The table lists the ionisation energy and band gap of 18 films with (11-20) faces, which we calculate with PBE+D3(BJ) in CP2K.

```
crystal           crystal structure                    film  ionisation energy (eV)  band gap (eV)
RbLuSe2(11-20)                 R-3m                   6.2 Å                   3.943           1.51
CaCd2P2(11-20)                P-3m1                   6.5 Å                   4.464           0.40
Sr4N2ClF(11-20)                   –  8 Å, Cl at the surface                   2.376           0.77
CaCdAsBr(11-20)               P-6m2                   9.6 Å                   4.464           1.48
AlGaBiAs(11-20)                 R3m                   8.6 Å                   4.514           0.66
Al2AsP(11-20)                   R3m                   3.9 Å                   5.776           2.06
SrCd2SbP(11-20)                   –   9 Å, P at the surface                   3.613           0.46
GaAlSb2(11-20)                  R3m                   4.4 Å                   4.868           1.14
Si2GeC(11-20)                   R3m                   3.5 Å                   4.886           0.83
InN(11-20)                 wurtzite                   5.4 Å                   5.264           0.38
Sr4BrN2F(11-20)                   –  8 Å, Br at the surface                   2.678           0.79
Sr2NF(11-20)                      –   8 Å, F at the surface                   2.215           0.60
Sr4HN2F(11-20)                    –   8 Å, H at the surface                   2.200           1.02
SrCd2Sb2(11-20)                   –  9 Å, Sb at the surface                   3.908           0.61
GeSn3(11-20)                   P3m1         6.8 Å, H-capped                   5.048           1.40
GeSnPbC(11-20)                  R3m                   8.1 Å                   4.318           0.30
NaLaO2(11-20)                  R-3m                   5.4 Å                   3.318           1.73
SrCd2SbAs(11-20)                  –  9 Å, As at the surface                   3.703           0.40
```

Sorting by the ionisation energy leaves the band gap without any clear pattern.